Here are 11 crystals of space group P6_3/mmc. Their densities of states near the Fermi level were calculated with r2SCAN in VASP. Relaxation was done separately, with PBE. Only the mean atomic mass is not a calculated value. It follows from the formula.

```
crystal,DOS within 0.2 eV of the Fermi level (states/eV per atom),mean atomic mass (u)
Sc3Al,1.4,40.46
Ni2Si,0.6,48.49
Ni2Ge,0.6,63.34
LiCdSn,0.3,79.35
Li2AgP,0.1,38.18
Pt2Ge,0.5,154.26
Ir2Si,0.5,137.51
LiHgSn,0.4,108.75
Pd2Ge,0.5,95.16
MoN,0.4,54.98
InCoO3,0.9,44.35
```

Sc3Al has the highest density of states near the Fermi level (1.4 states/eV per atom), Li2AgP the lowest (0.1 states/eV per atom). The mean atomic mass says little about the density of states near the Fermi level here. Mean density of states near the Fermi level: 0.3 states/eV per atom for the 3 crystals that contain lithium, 0.7 states/eV per atom for the others.